This page gathers distance to the site's neighbours, maximum gap near the Fermi level and change in volume per atom for 13 indium-doped crystals. None of these numbers are measured. They come from r2SCAN+D3(BJ) calculations run in the unnamed plane-wave code.

```
crystal     crystal structure                                                                 defect  mean distance to neighbours (Å)  max. gap near the Fermi level (eV)  change in volume (%)
Zn3CdSe2S2                 Cm  In-doped, +2.4% biaxial strain in the (11-20) plane, cell of 32 atoms                            2.660                                 1.4                  1.37
GeS2                 P4_2/nmc                                             In-doped, cell of 54 atoms                            2.446                                 1.5                  1.21
SnF4                   I4/mmm                                             In-doped, cell of 25 atoms                            2.077                                 4.3                  2.11
As2Te3                   R-3m                                             In-doped, cell of 35 atoms                            2.827                                 0.2                 -0.81
GaAs              zinc blende                                             In-doped, cell of 54 atoms                            2.575                                 1.0                  0.89
GaP                      R-3m                                             In-doped, cell of 52 atoms                            2.528                                 1.0                  0.96
SiS2                CdI2 type                                             In-doped, cell of 27 atoms                            2.522                                 1.5                  3.50
SiSe2                    Ibam                                             In-doped, cell of 48 atoms                            2.578                                 2.1                  0.79
ZnHgS2                 P6_3mc                                             In-doped, cell of 32 atoms                            2.489                                 0.7                  1.00
MgGeP2                  I-42d                                             In-doped, cell of 40 atoms                            2.560                                 1.7                  0.41
CdCl2                   P-4m2                                             In-doped, cell of 24 atoms                            2.611                                 2.4                  0.71
LaAlO3                   R-3c                                             In-doped, cell of 40 atoms                            2.078                                 4.7                  3.90
GeSe2                   I-42d                                             In-doped, cell of 48 atoms                            2.580                                 1.8                 -0.32
```

Among these crystals, In-doped LaAlO3 has the largest change in volume per atom (3.90 %) and In-doped As2Te3 the smallest (-0.81 %). On the whole, a larger change in volume per atom goes with a smaller distance to the site's neighbours in this table. Expect some exceptions. An example that breaks the pattern: In-doped Zn3CdSe2S2 (change in volume per atom 1.37 %, distance to the site's neighbours 2.660 Å) and In-doped MgGeP2 (change in volume per atom 0.41 %, distance to the site's neighbours 2.560 Å). Although the change in volume per atom of In-doped Zn3CdSe2S2 is larger, its distance to the site's neighbours is larger.